**Maximum atomic spin moment and maximum gap near the Fermi level in point defects in crystals that contain nitrogen, computed values**

Using Quantum ESPRESSO 7.5 with PBEsol, maximum atomic spin moment and maximum gap near the Fermi level were calculated for 16 point defects in crystals that contain nitrogen. The table gives the results.

| crystal | crystal structure | defect | max. spin moment of an atom (μB) | max. gap near the Fermi level (eV) |
|---|---|---|---|---|
| Ga3InN4 | P3m1 | Fe-doped, cell of 32 atoms | 3.388 | 0.31 |
| Al5Ga3N8 | P3m1 | 4.17% C | 0.320 | 2.48 |
| Mg2SiSnN4 | I-4 | Mg vacancy (site 1 of 2), cell of 31 atoms | 0.304 | 1.49 |
| Al5GaN6 | P31m | N interstitial, cell of 37 atoms | 0.288 | 1.73 |
| MgGeN2 | R-3m | far pair of C dopants, cell of 28 atoms | 0.262 | 1.86 |
| CsCSN | Pnma | B-doped, cell of 32 atoms | 0.230 | 3.74 |
| GaBN2 | P3m1 | Pb-doped, cell of 48 atoms | 0.219 | 0.91 |
| SiGeN2O | P2_1 | 16.7% B | 0.212 | 3.48 |
| Si3Sn3N8 | Pm | B-doped, cell of 28 atoms | 0.147 | 1.39 |
| ScAl2GaN4 | P-42m | Pb-doped, cell of 32 atoms | 0.131 | 1.56 |
| Al2GaB3N6 | Cm | N vacancy (next to 2 Al and 2 B), cell of 35 atoms | 0.108 | 1.51 |
| AgCSN | C2/c | Bi-doped, cell of 32 atoms | 0.078 | 1.47 |
| AlGaB2N4 | Amm2 | N vacancy (next to 2 Al and 2 B), cell of 31 atoms | 0.076 | 1.75 |
| BeSiN2 | Pna2_1 | Se-doped, cell of 64 atoms | 0.071 | 3.20 |
| Al5In3N8 | P3m1 | N vacancy (site 2 of 8), cell of 47 atoms | 0.058 | 0.71 |
| AlInB4N6 | Cm | Si-doped, cell of 36 atoms | 0.047 | 2.31 |

No clear relation between maximum atomic spin moment and maximum gap near the Fermi level shows up in this table. Between Fe-doped Ga3InN4 (0.31 eV) and B-doped CsCSN (3.74 eV) lies the whole spread of maximum gap near the Fermi level in this table. The 3 crystals that contain indium have a mean maximum gap near the Fermi level of 1.11 eV. The others average 2.04 eV.